Calculated density of states near the Fermi level and net spin moment per atom of crystals of space group P4mm

For this part of the work we calculated the density of states near the Fermi level and net spin moment per atom of 11 crystals of space group P4mm, using LAK as implemented in VASP, and the results are collected in the table below. We took the crystal structures as relaxed earlier with PBEsol. The mean atomic mass in the table is not a result of the calculations but follows directly from the formula.

| crystal | mean atomic mass (u) | DOS within 0.2 eV of the Fermi level (states/eV per atom) | net moment per atom (μB) |
|---|---|---|---|
| Ce2AsICl2 | 92.16 | 1.683 | 0.333 |
| Co3Ni3Pt2 | 92.88 | 0.791 | 1.145 |
| Fe4CoNi3 | 57.30 | 0.709 | 1.884 |
| AlCoNiCu | 52.04 | 0.639 | 0.507 |
| Co3Ni3Cu2 | 60.00 | 0.626 | 0.935 |
| Fe2Ni3Pt3 | 109.13 | 0.555 | 1.286 |
| Fe2Pd3Pt3 | 127.02 | 0.533 | 1.175 |
| Fe2Co3Ni3 | 58.07 | 0.531 | 1.659 |
| Co3Cu3Pt2 | 94.70 | 0.488 | 0.824 |
| Na2Mn2CS | 33.32 | 0.421 | 0.654 |
| AlGaCoPd | 65.51 | 0.297 | 0.262 |

No consistent trend links the density of states near the Fermi level to the net spin moment per atom across these crystals. Among these crystals, Fe4CoNi3 has the largest net spin moment per atom, at 1.884 μB, while AlGaCoPd has the smallest, at 0.262 μB. Taking the mean net spin moment per atom separately, we obtain 1.501 μB for the 4 crystals that contain iron and 0.666 μB for all others.